The following table gives calculated values of maximum atomic spin moment and maximum gap near the Fermi level for 10 point defects in crystals that contain oxygen. The calculations were carried out in VASP at the OFR2 level. Before these calculations, the crystal structures had been relaxed with r2SCAN.

```json
[
  {"crystal": "LiLa2FeO6", "crystal structure": "R-3", "defect": "Ba-doped, cell of 40 atoms", "max. spin moment of an atom (μB)": 2.286, "max. gap near the Fermi level (eV)": 0.725},
  {"crystal": "PbTiO3", "crystal structure": "P4mm", "defect": "C-doped, cell of 30 atoms", "max. spin moment of an atom (μB)": 0.695, "max. gap near the Fermi level (eV)": 0.474},
  {"crystal": "YAlO3", "crystal structure": "Pnma", "defect": "Sn-doped, cell of 40 atoms", "max. spin moment of an atom (μB)": 0.383, "max. gap near the Fermi level (eV)": 3.860},
  {"crystal": "BaZrO3", "crystal structure": "cubic perovskite", "defect": "As-doped, cell of 40 atoms", "max. spin moment of an atom (μB)": 0.321, "max. gap near the Fermi level (eV)": 1.267},
  {"crystal": "Zr3TiO8", "crystal structure": "P-43m", "defect": "Bi-doped, cell of 48 atoms", "max. spin moment of an atom (μB)": 0.195, "max. gap near the Fermi level (eV)": 1.492},
  {"crystal": "KBi2SbO6", "crystal structure": "R3", "defect": "K vacancy, cell of 39 atoms", "max. spin moment of an atom (μB)": 0.173, "max. gap near the Fermi level (eV)": 2.200},
  {"crystal": "Ba2ZrO4", "crystal structure": "I4/mmm", "defect": "Sc-doped, cell of 35 atoms", "max. spin moment of an atom (μB)": 0.143, "max. gap near the Fermi level (eV)": 3.309},
  {"crystal": "YVO4", "crystal structure": "I4_1/amd", "defect": "Sn-doped, cell of 36 atoms", "max. spin moment of an atom (μB)": 0.119, "max. gap near the Fermi level (eV)": 3.034},
  {"crystal": "ScTaO4", "crystal structure": "P2/c", "defect": "12.5% Hf", "max. spin moment of an atom (μB)": 0.119, "max. gap near the Fermi level (eV)": 4.096},
  {"crystal": "TaInO4", "crystal structure": "P2/c", "defect": "12.5% Zn", "max. spin moment of an atom (μB)": 0.098, "max. gap near the Fermi level (eV)": 3.661}
]
```

The maximum atomic spin moment spans a range from 0.098 μB for TaInO4 with 12.5% Zn up to 2.286 μB for Ba-doped LiLa2FeO6. On the whole, the maximum atomic spin moment is smaller where the maximum gap near the Fermi level is larger, even if not every pair of crystals follows this pattern. An exception to the trend appears when Sn-doped YAlO3 is compared with the K vacancy in KBi2SbO6. The maximum gap near the Fermi level of Sn-doped YAlO3, 3.860 eV, is larger than that of the K vacancy in KBi2SbO6, 2.200 eV, and still its maximum atomic spin moment is larger, 0.383 μB against 0.173 μB.